For 13 crystals that contain barium, the elastic constant C12, volume per atom and elastic constant C11 were computed with LDA, using VASP. The results are given in the table.

| crystal | structure | C12 (GPa) | volume per atom (Å³) | C11 (GPa) |
|---|---|---|---|---|
| BaHf2PbO6 | P4/mmm | 99.47 | 13.8 | 375.8 |
| Ba2ScTaO6 | P4/mmm | 95.32 | 13.6 | 359.7 |
| BaSrZr2O6 | Fm-3m | 83.90 | 14.1 | 359.5 |
| Ba2ZrSnO6 | Fm-3m | 96.48 | 14.1 | 323.4 |
| BaTiO3 | R3m | 92.96 | 12.4 | 297.1 |
| Ba2ZrPbO6 | P4/mmm | 114.16 | 14.8 | 267.3 |
| BaGaO2F | P4/mmm | 137.73 | 12.4 | 266.8 |
| BaPbO3 | cubic perovskite | 65.86 | 15.4 | 253.8 |
| BaClF | P4/nmm | 32.98 | 21.9 | 87.9 |
| BaLiTeF | P4/nmm | 21.32 | 22.9 | 86.4 |
| BaCa2As2 | P-3m1 | 33.70 | 31.0 | 72.0 |
| BaCa2Sb2 | P-3m1 | 27.90 | 36.6 | 59.8 |
| BaH2 | fluorite | 23.30 | 19.7 | 53.0 |

Crystals with a larger volume per atom mostly have a lower elastic constant C11, though this is a tendency and not a strict rule. Compare BaSrZr2O6 with BaGaO2F. Although BaSrZr2O6 has the larger volume per atom (14.1 Å³ versus 12.4 Å³), its elastic constant C11 of 359.5 GPa is higher than the 266.8 GPa of BaGaO2F. The mean elastic constant C11 is 312.9 GPa for the 8 crystals that contain oxygen and 71.8 GPa for all others. The elastic constant C11 is highest for BaHf2PbO6 (375.8 GPa) and lowest for BaH2 (53.0 GPa).